**Crystals with the Heusler structure: Poisson's ratio, longitudinal speed of sound, lattice parameter a and Young's modulus**

Calculations with PBEsol in Quantum ESPRESSO provided the Poisson's ratio, longitudinal speed of sound, lattice parameter a and Young's modulus of the 10 crystals with the Heusler structure in the table.

```
crystal,Poisson's ratio,longitudinal speed of sound (km/s),a (Å),Young's modulus (GPa)
Y2ZnHg,0.309,3.792,7.20,81.9
YScCu2,0.330,4.737,6.63,90.0
LiIn2Ir,0.336,4.070,6.44,116.8
TiNbMo2,0.394,5.558,6.32,132.2
ScInCu2,0.302,4.919,6.31,136.2
LiAl2Pd,0.273,6.232,6.05,155.4
Ti2FeCo,0.322,6.549,5.86,207.0
RuWMo2,0.352,5.703,6.21,264.9
BeAlCo2,0.250,7.509,5.42,301.8
VGaFe2,0.271,7.057,5.64,341.8
```

- In general, the longitudinal speed of sound is lower where the lattice parameter a is larger.
- An exception is YScCu2: its lattice parameter a is larger than that of LiIn2Ir (6.63 Å against 6.44 Å), yet its longitudinal speed of sound is higher (4.737 km/s against 4.070 km/s).
- With 7.20 Å, the lattice parameter a of Y2ZnHg is the largest in the set. With 5.42 Å, that of BeAlCo2 is the smallest.